Band gap and maximum atomic spin moment of crystals of three elements

Calculations with r2SCAN+rVV10, run in the unnamed code, supplied the band gap and maximum atomic spin moment of the 11 crystals of three elements collected in the table below. The crystal structures used here had previously been brought to equilibrium with PBE. The mean atomic mass listed in the table is not a result of the calculations. It follows directly from the chemical formula.

| crystal | band gap (eV) | max. spin moment of an atom (μB) | mean atomic mass (u) |
|---|---|---|---|
| LaGd3S6 (P3m1) | 2.111 | 6.96 | 80.30 |
| LaGd3O6 (P3m1) | 4.042 | 6.86 | 70.67 |
| Nd2NiO4 (I4/mmm) | 0.000 | 2.98 | 58.74 |
| Mn3RuN (C2) | 0.000 | 2.78 | 55.98 |
| SrVS3 (P6_3/mmc) | 0.000 | 1.15 | 46.95 |
| ZnCr2S4 (spinel) | 0.932 | 2.77 | 42.52 |
| ZrCr2N3 (Immm) | 0.000 | 2.35 | 39.54 |
| YNiO3 (Pnma) | 0.000 | 0.96 | 39.12 |
| ZnNiO2 (P1) | 0.781 | 1.58 | 39.02 |
| FeSiO3 (C2/c) | 0.345 | 3.44 | 26.39 |
| FeHO2 (Pnma) | 1.448 | 3.73 | 22.21 |

- LaGd3S6 and LaGd3O6 are almost identical in maximum atomic spin moment, at 6.96 μB and 6.86 μB, yet their band gap differs clearly: 2.111 eV against 4.042 eV.
- Broadly speaking, a larger maximum atomic spin moment goes hand in hand with a larger band gap in this table.
- The comparison between Nd2NiO4 and ZnNiO2 breaks the pattern. The maximum atomic spin moment is 2.98 μB for Nd2NiO4 and 1.58 μB for ZnNiO2, but the band gap of Nd2NiO4, 0.000 eV, is smaller than the 0.781 eV found for ZnNiO2.